So what's in the table: 13 crystals that contain cobalt, with net spin moment per atom and Fermi velocity for each, worked out using RPBE in GPAW 26.7.0. The geometries come from an earlier relaxation with PBEsol.

| crystal | structure | net moment per atom (μB) | mean Fermi velocity (×10⁵ m/s) |
|---|---|---|---|
| CoCu | NiAs type | 0.753 | 3.15 |
| CoCu2Pt | P4mm | 0.476 | 3.68 |
| CoNiCu2 | P4mm | 0.516 | 3.36 |
| FeCoNiPd | Pmmm | 1.390 | 3.53 |
| CoPd | WC type | 1.118 | 3.42 |
| CoCu3 | Pmmm | 0.378 | 3.10 |
| Al2CoPt | P4/mmm | 0.190 | 6.49 |
| Co2RhRu | Cmmm | 0.525 | 3.62 |
| CoCuAgBi | P3m1 | 0.243 | 2.56 |
| MnCoS | half-Heusler | 1.333 | 2.38 |
| CoSi | Pmmn | 0.196 | 2.77 |
| AlCo3 | Cu3Au type | 0.946 | 1.68 |
| InFeCo2 | Heusler | 1.289 | 5.67 |

- Of all the crystals listed, FeCoNiPd comes out with the largest net spin moment per atom, 1.390 μB, while Al2CoPt has the smallest, 0.190 μB.
- Between net spin moment per atom and Fermi velocity there's no clear relation in this table.
- If you split off the 5 crystals that contain copper, their average net spin moment per atom is 0.473 μB, compared with 0.873 μB for the others.